Films that contain oxygen: ionisation energy and band gap

This table gives calculated values of the ionisation energy and band gap for 7 films that contain oxygen. The calculations were carried out with r2SCAN+rVV10 in the unnamed plane-wave code. Structural relaxation was done separately, with PBEsol, before the properties were calculated.

```
crystal           crystal structure                   film  ionisation energy (eV)  band gap (eV)
TaCrO4(100)                  Pmn2_1                  9.1 Å                   5.522            1.0
ZrO2(100)                         –  8 Å, O at the surface                   7.652            4.0
TiVO4(100)                  P-42_1m                  9.1 Å                   5.786            0.3
Mg2As2O7(110)                  C2/m                  5.1 Å                   8.050            4.1
HfO2(100)                    Pca2_1                 10.5 Å                   7.486            4.6
CaFeSO(11-20)                P6_3mc                  9.3 Å                   3.715            0.4
AlInCu2O4(10-10)              P-3m1                  8.0 Å                   4.885            0.6
```

In this set, Mg2As2O7(110) stands at the top in ionisation energy, with 8.050 eV, and CaFeSO(11-20) at the bottom, with 3.715 eV. A larger band gap usually goes together with a higher ionisation energy in this table. The comparison of AlInCu2O4(10-10) with TiVO4(100) runs against this pattern. Although AlInCu2O4(10-10) has a larger band gap (0.6 eV versus 0.3 eV), its ionisation energy of 4.885 eV is lower than that of TiVO4(100) (5.786 eV).